Values of bulk modulus, mean nearest-neighbour distance and density in crystals that contain niobium

Calculations with PBEsol in VASP supplied the bulk modulus, mean nearest-neighbour distance and density of the 8 crystals that contain niobium shown in the table.

```
crystal,bulk modulus (GPa),mean nearest-neighbour distance (Å),density (g/cm³)
Ba2NbVO6 (P4/mmm),160.84,2.154,6.59
TiTaNb2 (Heusler),169.38,2.818,9.99
NbIr3 (Cu3Au type),348.98,2.745,19.00
CsNbF6 (R-3),10.12,2.055,3.86
Ba2NbSnO6 (Fm-3m),138.15,2.203,6.56
HfNbV2N4 (P3m1),318.76,2.112,9.24
NbNiRuSi2 (I-4m2),217.15,2.404,7.51
Nb3In (Pm-3n),168.88,2.707,8.99
```

The bulk modulus and the density tend to rise together in this table. One departure from the trend concerns HfNbV2N4 and TiTaNb2. The bulk modulus is 318.76 GPa for HfNbV2N4 and 169.38 GPa for TiTaNb2, while the density is 9.24 g/cm³ and 9.99 g/cm³ respectively, so the density of HfNbV2N4 is lower. The bulk modulus is highest for NbIr3, with 348.98 GPa, and lowest for CsNbF6, with 10.12 GPa.